# Formation energy and net spin moment per atom outside the frozen 4f shells of crystals of four elements

Here we have 11 crystals of four elements, and for each one the table lists the formation energy and net spin moment per atom outside the frozen 4f shells, all calculated with PBE in VASP. Calculations like these do not tell us whether every one of these crystals can actually be made, and some exist only on paper.

\begin{tabular}{lrrr}
\hline
crystal & structure & formation energy (eV/atom) & net moment per atom, without frozen 4f (μB) \\
\hline
NdTm2Ga6Co9 & P6/mmm & -0.361 & 0.17 \\
Er7Tm2V10Ge10 & Immm & -0.479 & 0.00 \\
CsHoMnSe3 & Cmcm & -1.587 & 0.00 \\
Sm2Cr15Ga2C3 & R-3m & -0.032 & 0.00 \\
Dy3Fe4Ni9B2 & P6/mmm & -0.335 & 0.68 \\
DyY9In3Fe & P6\_3/mmc & -0.283 & 0.00 \\
Sm3Mn4Co7B4 & Cmmm & -0.247 & 0.73 \\
CsSmMnSe4 & P2\_12\_12\_1 & -1.390 & 0.43 \\
Sm3AlCoS7 & P6\_3 & -1.853 & 0.08 \\
Dy3CrBeS7 & P6\_3 & -1.884 & 0.00 \\
NdNi3Rh3As4 & P-6m2 & -0.585 & 0.00 \\
\hline
\end{tabular}

There is no obvious connection in this table between the net spin moment per atom outside the frozen 4f shells of a crystal and its formation energy.